Crystals of space group P3m1 that contain selenium: band gaps

The table lists the band gaps of 10 crystals of space group P3m1 that contain selenium, calculated with PBE in CP2K. The crystal structures were relaxed with LDA beforehand. Mean atomic masses come from the chemical formulas, not from the calculations.

| crystal | mean atomic mass (u) | band gap (eV) |
|---|---|---|
| Hg2TeSe | 152 | 0.000 |
| Hg8SeS7 | 119 | 0.000 |
| Cu8SeS7 | 51 | 0.000 |
| Hg8Te4Se3S | 149 | 0.000 |
| Hg8Te4SeS3 | 143 | 0.000 |
| Cd3Te2Se | 112 | 0.482 |
| Cd8SeS7 | 75 | 0.875 |
| MgZn5Se6 | 69 | 1.553 |
| Zn8SeS7 | 52 | 1.812 |
| Mg8SeS7 | 31 | 2.903 |

The band gap decreases steadily along Zn8SeS7 1.812 eV, Cd8SeS7 0.875 eV, Hg8SeS7 0.000 eV, where only one element changes down its group. As a rule, the mean atomic mass is lower where the band gap is larger, with some exceptions. One exception is Cd3Te2Se. It has a larger band gap than Cu8SeS7, 0.482 eV against 0.000 eV, but a higher mean atomic mass, 112 u against 51 u. For the 4 crystals that contain mercury, the mean band gap comes to 0.000 eV. For the others it comes to 1.271 eV.